**Formation energy and net spin moment per atom of crystals that contain copper**

Calculations with PBE+U in VASP 6.6.1 give the formation energy and net spin moment per atom of the 14 crystals that contain copper shown in the table. Mean atomic masses derive from the formulas, not from the calculations.

```
crystal               formation energy (eV/atom)  net moment per atom (μB)  mean atomic mass (u)
Gd2Al12Cu (P4/nbm)                        -0.207                     0.000                 46.79
Li4GdCd2Cu5 (P4/mbm)                      -0.076                     0.684                 60.63
CdCoCuF6 (P-31c)                          -2.194                     0.444                 38.76
Ni3Cu2SbO8 (P6_3mc)                       -1.250                     0.214                 39.49
BaCr4Cu3O12 (R-3)                         -1.830                     0.250                 36.40
CsMnCuF5 (Imma)                           -2.611                     0.500                 43.30
Cs2FeCu3O4 (Ibam)                         -0.996                     0.501                 57.63
Ba4CrCuO6 (Cmcm)                          -2.454                     0.000                 63.40
CrCuSiO4 (Pnma)                           -2.200                     0.429                 29.66
V3Cu4SbO8 (C2/m)                          -1.650                     0.125                 41.05
VTl2CuO4 (P2_1)                           -1.594                     0.000                 73.41
Gd3Mg8Zn6Cu (P-62m)                       -0.152                     0.411                 62.33
Mn2Cu3SbO6 (C2/m)                         -1.523                     0.000                 43.19
V2CuN2O10 (P2_1/c)                        -1.344                     0.000                 23.56
```

The net spin moment per atom of CsMnCuF5 (0.500 μB) is close to that of Cs2FeCu3O4 (0.501 μB), while the formation energy is -2.611 eV/atom and -0.996 eV/atom respectively. The formation energy of these crystals shows no clear dependence on their net spin moment per atom. For the 3 crystals that contain vanadium, the mean net spin moment per atom is 0.042 μB, against 0.312 μB for the others.